Net spin moment per atom, formation energy and volume per atom in a set of crystals of three elements

The table lists 7 crystals of three elements with their net spin moment per atom, formation energy and volume per atom, calculated with PBE+U in VASP 6.6.1. The mean atomic mass is not a result of the calculations. It follows from the formula.

| crystal | structure | net moment per atom (μB) | mean atomic mass (u) | formation energy (eV/atom) | volume per atom (Å³) |
|---|---|---|---|---|---|
| MgCrF5 | C2/c | 0.43 | 24.47 | -3.35 | 12.60 |
| Li2CoF5 | C2/c | 0.00 | 20.98 | -2.73 | 10.69 |
| VCrO4 | Cmcm | 0.50 | 27.82 | -2.35 | 12.29 |
| V3InO8 | Pnnm | 0.17 | 32.97 | -2.33 | 13.52 |
| K6FeO4 | P6_3mc | 0.43 | 32.22 | -1.35 | 21.49 |
| EuAu4Sn2 | I4/mcm | 1.01 | 168.18 | -0.37 | 23.72 |
| Eu3Ag8Sn3 | Pnnm | 1.53 | 119.64 | -0.32 | 24.07 |

Comparing any two crystals, the one with the larger volume per atom usually has the higher formation energy too. MgCrF5 and Li2CoF5 go against this tendency: MgCrF5 has the larger volume per atom (12.60 Å³ against 10.69 Å³), yet its formation energy, -3.35 eV/atom, is lower than that of Li2CoF5, -2.73 eV/atom. Of all entries, Eu3Ag8Sn3 has the highest formation energy (-0.32 eV/atom) and MgCrF5 has the lowest (-3.35 eV/atom).